**Band gap, effective electron mass, mean nearest-neighbour distance and density, computed for crystals that contain strontium**

Here are 19 crystals that contain strontium, and for each one we've got the band gap, effective electron mass, mean nearest-neighbour distance and density, computed with rSCAN using VASP.

| crystal | structure | band gap (eV) | electron mass (mₑ) | mean nearest-neighbour distance (Å) | density (g/cm³) |
|---|---|---|---|---|---|
| BaSrH3NO6 | P-6 | 3.18 | 2.92 | 1.35 | 3.8 |
| Sr2ScNbO6 | Pmm2 | 1.74 | 0.98 | 2.10 | 5.1 |
| BaSrZr2O6 | Imm2 | 4.01 | 0.67 | 2.20 | 5.8 |
| BaSrTi2O6 | P4mm | 2.19 | 0.63 | 2.09 | 5.6 |
| BaSrTi2O6 | Fm-3m | 2.17 | 0.62 | 2.14 | 5.6 |
| SrHfO3 | I4/mcm | 4.66 | 0.62 | 2.18 | 7.7 |
| BaSrZr2O6 | R3m | 3.80 | 0.53 | 2.23 | 5.8 |
| BaSrZr2O6 | Fm-3m | 3.78 | 0.51 | 2.26 | 5.8 |
| BaSrHf2O6 | Fm-3m | 4.26 | 0.48 | 2.24 | 8.0 |
| Sr2NbAlO6 | P4/mmm | 0.70 | 0.42 | 2.08 | 5.3 |
| Sr2HfSnO6 | I4/m | 4.96 | 0.39 | 2.17 | 7.0 |
| SrCl2 | fluorite | 5.90 | 0.39 | 3.02 | 3.1 |
| SrSe | rock salt | 2.61 | 0.39 | 3.14 | 4.5 |
| SrGa2Se4 | Cccm | 2.21 | 0.37 | 2.53 | 4.7 |
| CsSr2AsI2 | P-6m2 | 0.83 | 0.33 | 3.39 | 4.3 |
| RbSr2AsI2 | P-6m2 | 1.15 | 0.27 | 3.36 | 4.1 |
| KSr2AsI2 | P-6m2 | 1.35 | 0.26 | 3.32 | 3.9 |
| SrIn2Se4 | Cccm | 2.20 | 0.23 | 2.68 | 5.0 |
| SrSn3Te4 | Pm-3m | 0.36 | 0.13 | 3.24 | 5.8 |

CsSr2AsI2 has the largest mean nearest-neighbour distance here, 3.39 Å. At the other end is BaSrH3NO6, with 1.35 Å. Mean nearest-neighbour distance and effective electron mass mostly pull in opposite directions in this table. BaSrZr2O6 (Imm2) and Sr2NbAlO6 don't follow the trend. The mean nearest-neighbour distance of BaSrZr2O6 (Imm2) is 2.20 Å, that of Sr2NbAlO6 2.08 Å, yet BaSrZr2O6 (Imm2) has the larger effective electron mass: 0.67 mₑ against 0.42 mₑ.